Computed surface energy, density of states near the Fermi level and work function for films that contain copper

Listed below are 9 films that contain copper with their surface energy, density of states near the Fermi level and work function, each worked out in Quantum ESPRESSO with PBEsol.

| crystal | crystal structure | film | surface energy (J/m²) | DOS within 0.2 eV of the Fermi level (states/eV per atom) | work function (eV) |
|---|---|---|---|---|---|
| Cu3Pt(311) | Cu3Au type | 4.4 Å | 2.083 | 0.45 | 5.066 |
| Al2Cu(10-10) | CdI2 type | 7.4 Å | 1.159 | 0.33 | 4.158 |
| AlCu2Ag2(110) | I4mm | 6.3 Å | 1.267 | 0.37 | 4.637 |
| Co2Cu(11-20) | CdI2 type | 6.2 Å | 2.576 | 0.93 | 4.533 |
| NiCu2Sn(010) | P2_1/m | 4.3 Å | 1.224 | 0.63 | 4.631 |
| AlNiCu2(11-20) | R-3m | 3.9 Å | 1.796 | 0.89 | 4.585 |
| Cu4Ag3Pt(11-20) | R3m | 6.8 Å | 1.477 | 0.33 | 4.523 |
| TiAl3Cu(11-20) | P3m1 | 4.2 Å | 1.417 | 0.77 | 4.189 |
| CuAuTe(010) | Cmcm | 4.4 Å | 0.274 | 0.33 | 4.001 |

As a rule of thumb, the density of states near the Fermi level tends to be higher where the surface energy is higher. There are exceptions. Not every crystal fits, though. Cu4Ag3Pt(11-20) has a higher surface energy than NiCu2Sn(010) (1.477 J/m² against 1.224 J/m²), yet a lower density of states near the Fermi level (0.33 states/eV per atom against 0.63 states/eV per atom).